**Calculated density and density of states near the Fermi level of crystals of space group Pmmm**

This table gives calculated density and density of states near the Fermi level for 16 crystals of space group Pmmm. The method is PBEsol, and the program is GPAW.

| crystal | density (g/cm³) | DOS within 0.2 eV of the Fermi level (states/eV per atom) |
|---|---|---|
| ZrAlB4 | 4.8 | 0.16 |
| Na6TeC | 1.8 | 0.26 |
| InCuAgIr | 12.9 | 0.27 |
| Pd3Pt3Si2 | 14.1 | 0.32 |
| Hg2Sn2Te3S | 8.1 | 0.38 |
| Ti2TaNbSi4 | 6.7 | 0.46 |
| TiTaW6 | 17.5 | 0.49 |
| ZrTi2NbSi4 | 5.3 | 0.56 |
| MnCu3 | 8.5 | 0.56 |
| Zr2TaWSi4 | 8.5 | 0.57 |
| Ti3WSi4 | 6.4 | 0.59 |
| Ta2AlIr | 15.2 | 0.63 |
| Ti2TaPtSi4 | 8.3 | 0.76 |
| TiAlCoNi | 6.5 | 0.79 |
| ScZrGa2 | 6.3 | 0.80 |
| Co3Pd | 10.1 | 1.02 |

Of all entries, Co3Pd shows the highest density of states near the Fermi level and ZrAlB4 the lowest density of states near the Fermi level. For these crystals, the density of states near the Fermi level and the density appear unrelated.

A calculated result does not mean that the crystal can be made. Some of these crystals are so far only on paper.